# Volume per atom and density for a set of crystals that contain silver

This table gathers calculated values of volume per atom and density for 7 crystals that contain silver. The calculations used PET-MAD-S 1.6 and were run in UPET 0.3.1. The mean atomic mass is set by the formula, not by the calculations.

```
crystal            volume per atom (Å³)  density (g/cm³)  mean atomic mass (u)
Ag2S (Pn-3m)                     26.618             5.15                  82.6
AgAu4Pd (P-6m2)                  17.559            15.80                 167.0
Cu3Ag3Bi2 (Pmm2)                 18.501            10.46                 116.5
CuAgPdGe (F-43m)                 14.671             9.92                  87.6
TiInAgPd (F-43m)                 17.078             9.16                  94.2
LaInAg2 (Heusler)                23.342             8.35                 117.4
AgAu2Sn (Cmcm)                   19.521            13.20                 155.1
```

AgAu4Pd shows the highest density in the table, at 15.80 g/cm³, while Ag2S shows the lowest, at 5.15 g/cm³. Crystals with a higher mean atomic mass tend to have a higher density as well. The trend does not hold for LaInAg2 and CuAgPdGe. Although LaInAg2 has the higher mean atomic mass (117.4 u versus 87.6 u), its density of 8.35 g/cm³ is lower than the 9.92 g/cm³ of CuAgPdGe. What makes LaInAg2 less dense than CuAgPdGe, even with heavier atoms, is the volume per atom, 23.342 Å³ compared with 14.671 Å³.